Listed below are 17 oxygen-doped crystals that contain nitrogen with their maximum gap near the Fermi level, distance to the site's neighbours and substitution energy. These are calculated values, obtained with r2SCAN in VASP.

```
crystal      crystal structure                            defect  max. gap near the Fermi level (eV)  mean distance to neighbours (Å)  substitution energy (eV)
BN                           –  O-doped, sheet, cell of 32 atoms                                4.86                           1.4971                      2.02
Si5GeN8                     Cc         O-doped, cell of 28 atoms                                4.21                           1.8160                      1.45
Si3N4                    I-43d         O-doped, cell of 28 atoms                                4.33                           1.8173                      1.29
Zn4Si3GeN8                  P1         O-doped, cell of 32 atoms                                3.16                           1.7335                      0.10
Si2GeN4                   Imma         O-doped, cell of 28 atoms                                2.33                           2.0179                     −0.44
Si3Sn3N8                   P-6         O-doped, cell of 28 atoms                                1.43                           1.8097                     −0.65
GeN2                      Pa-3         O-doped, cell of 24 atoms                                1.25                           1.9535                     −0.84
Si2SnN4                     Cc         O-doped, cell of 28 atoms                                1.09                           1.7107                     −1.12
Ca3LiMgB3N6               R-3m         O-doped, cell of 28 atoms                                1.26                           1.3535                     −1.44
Zr3Si3N8                    R3         O-doped, cell of 28 atoms                                2.87                           1.9992                     −1.54
ScInN2                    P2/m         O-doped, cell of 24 atoms                                1.65                           2.3483                     −1.91
Sc3In2N5                  C2/m         O-doped, cell of 30 atoms                                1.94                           2.3384                     −2.06
YScAlInN4                   Cm         O-doped, cell of 32 atoms                                1.81                           2.3407                     −2.15
Sn3N4                     P31c         O-doped, cell of 28 atoms                                0.40                           2.0902                     −2.31
ScAlInN3                 P-3m1         O-doped, cell of 48 atoms                                1.43                           2.3218                     −2.33
Sc3InN4                 P4/mmm         O-doped, cell of 32 atoms                                0.77                           2.3188                     −2.68
YSc2AlN4                    Cm         O-doped, cell of 32 atoms                                0.94                           2.3155                     −2.77
```

At 2.3483 Å, the distance to the site's neighbours of O-doped ScInN2 is the largest in the table. That of O-doped Ca3LiMgB3N6, at 1.3535 Å, is the smallest. Crystals with a larger distance to the site's neighbours tend, on the whole, to have a lower substitution energy. This does not hold for O-doped Si3N4 and O-doped Ca3LiMgB3N6. The distance to the site's neighbours of O-doped Si3N4 is larger, at 1.8173 Å against 1.3535 Å, but its substitution energy is higher, at 1.29 eV against −1.44 eV. Of the crystals in the table, 6 contain scandium. Their mean distance to the site's neighbours is 2.3306 Å, while that of the others is 1.7999 Å.